Crystals that contain silicon and their calculated formation energies

For 13 crystals that contain silicon, the formation energies were calculated with PBEsol using Quantum ESPRESSO, and the results are collected in the table below. Unlike the other columns, the mean atomic mass is not calculated but is determined by the formula alone.

\begin{tabular}{lrr}
\hline
crystal & formation energy (eV/atom) & mean atomic mass (u) \\
\hline
TiSiN (Pmn2\_1) & -0.6463 & 30.0 \\
CoPtRu6Si8 (Pm) & -0.6355 & 67.8 \\
PtSi (NiAs type) & -0.6252 & 111.6 \\
Ni6PtIrSi8 (Pm) & -0.6129 & 60.3 \\
ZrTi3Si4 (Pmmm) & -0.6015 & 43.4 \\
HfSiGe (C2/c) & -0.5624 & 93.1 \\
Ni3Pd2PtSiGe2 (Pm) & -0.5001 & 84.1 \\
NiRuSiGe (Pm) & -0.4758 & 65.1 \\
Ru2Si (Pnma) & -0.4296 & 76.7 \\
Si5Ge (Pm) & 0.0072 & 35.5 \\
Si3Ge7 (R3m) & 0.0141 & 59.3 \\
SiC3N4 (Pm) & 0.1224 & 15.0 \\
Si2SnPbC2 (P3m1) & 0.5417 & 67.7 \\
\hline
\end{tabular}

Within this table, the formation energy and the mean atomic mass show no clear relation to each other. With values of -0.6355 eV/atom and -0.6252 eV/atom, CoPtRu6Si8 and PtSi are nearly alike in formation energy, whereas their mean atomic mass of 67.8 u and 111.6 u sets them clearly apart. Among these crystals, the formation energy is highest for Si2SnPbC2 (0.5417 eV/atom) and lowest for TiSiN (-0.6463 eV/atom).